Calculated surface energy and mean nearest-neighbour distance of films that contain copper

Calculated surface energy and mean nearest-neighbour distance are given for 16 films that contain copper, using SevenNet-0 as implemented in SevenNet 0.13.0.

```
crystal,crystal structure,film,surface energy (J/m²),mean nearest-neighbour distance (Å)
Ca2CuO3(100),Immm,9.7 Å,1.2,2.03
TaCuS3(001),Pnma,11.7 Å,0.2,2.30
HfCu2P2(0001),P-3m1,6.1 Å,0.6,2.31
CoCu(11-20),WC type,4.9 Å,2.0,2.38
NiCu(10-10),R-3m,4.4 Å,1.7,2.39
Ga3CoCu(11-20),P3m1,6.2 Å,0.8,2.42
InCuSe2(110),I-42d,6.1 Å,0.3,2.44
Ni2CuSn(010),Ama2,9.2 Å,1.0,2.50
Al2CuAg(11-20),P-6m2,4.3 Å,1.0,2.52
Cu3AgPt(11-20),R3m,8.2 Å,1.3,2.54
Cu2GeTe3(100),Imm2,4.3 Å,0.2,2.54
CuI(10-10),wurtzite,10.9 Å,0.1,2.57
YCuAs2(100),P4/nmm,7.7 Å,0.7,2.57
CuAu3(311),Cu3Au type,4.8 Å,0.9,2.58
LaCu2(11-20),P6/mmm,8.6 Å,1.0,2.67
SrCu2Sb2(110),P4/nmm,9.0 Å,0.4,2.72
```

We find the lowest surface energy for CuI(10-10), 0.1 J/m², and the highest for CoCu(11-20), 2.0 J/m². Across these crystals, mean nearest-neighbour distance does not follow surface energy in any evident way.